## Calculated density of states near the Fermi level and work function of films that contain tantalum

The density of states near the Fermi level and work function of 15 films that contain tantalum were computed at the PBE level with CP2K. The table below gives the results. The geometries came from an earlier relaxation with PBEsol.

| crystal | crystal structure | film | DOS within 0.2 eV of the Fermi level (states/eV per atom) | work function (eV) |
|---|---|---|---|---|
| HfTaNbC3(010) | Imm2 | 6.7 Å | 0.2 | 3.50 |
| TaN(10-10) | P-62m | 7.5 Å | 0.4 | 4.38 |
| Ta2NbN3(10-10) | P-62m | 13.5 Å | 0.4 | 4.71 |
| TaWSi4(010) | Cmmm | 12.0 Å | 0.4 | 4.40 |
| HfTa2Si6(001) | C222 | 13.3 Å | 0.4 | 4.26 |
| Ta5As4(110) | I4/m | 6.9 Å | 0.5 | 3.95 |
| ScTaC2(11-20) | R-3m | 4.8 Å | 0.5 | 3.93 |
| TaNiSi(110) | half-Heusler | 6.0 Å | 0.6 | 4.77 |
| TaNbAsP(100) | Imm2 | 5.0 Å | 0.7 | 4.74 |
| TaMo4(0001) | R-3m | 13.7 Å | 0.7 | 3.45 |
| TaWMo(010) | Fmm2 | 9.1 Å | 0.8 | 4.71 |
| Ti3TaAl6Ni2(100) | P2/m | 6.7 Å | 0.8 | 4.64 |
| TaW(010) | Cmmm | 6.9 Å | 0.9 | 4.82 |
| Ta5Nb(100) | P2/m | 8.5 Å | 1.3 | 3.90 |
| TiTa(100) | Cmmm | 4.9 Å | 1.4 | 3.57 |

Across the entries, the density of states near the Fermi level and the work function varied without a clear pattern between them.